### Crystals that contain gallium: density and band gap

The table below lists the density and band gap of 13 crystals that contain gallium, all calculated with LDA in SIESTA.

```
crystal              density (g/cm³)  band gap (eV)
Ga5As3N2 (Imm2)                  5.8          0.000
GaAuS2 (R-3m)                    7.1          0.462
GaInCdO4 (R3m)                   6.8          0.711
GaAlSb2 (C2/m)                   6.2          0.000
NaLiGa2Te4 (I-4)                 4.6          1.604
GaIn2As3 (Imm2)                  5.6          0.000
GaInSe2 (P3m1)                   5.5          0.315
AlGa5PN5 (P3m1)                  5.4          0.000
Ga2Ge2S5 (P-3m1)                 4.4          0.000
AlGaIn4N6 (Cm)                   6.5          0.474
Al2GaIn2As5 (C2)                 4.9          0.755
Mg2GaAgSe4 (Pmn2_1)              4.5          1.414
Ga3InTe4 (I-42m)                 6.5          0.000
```

No crystal here has a density above that of GaAuS2, 7.1 g/cm³, and none falls below that of Ga2Ge2S5, 4.4 g/cm³. We find no obvious pattern linking the density to the band gap across the table.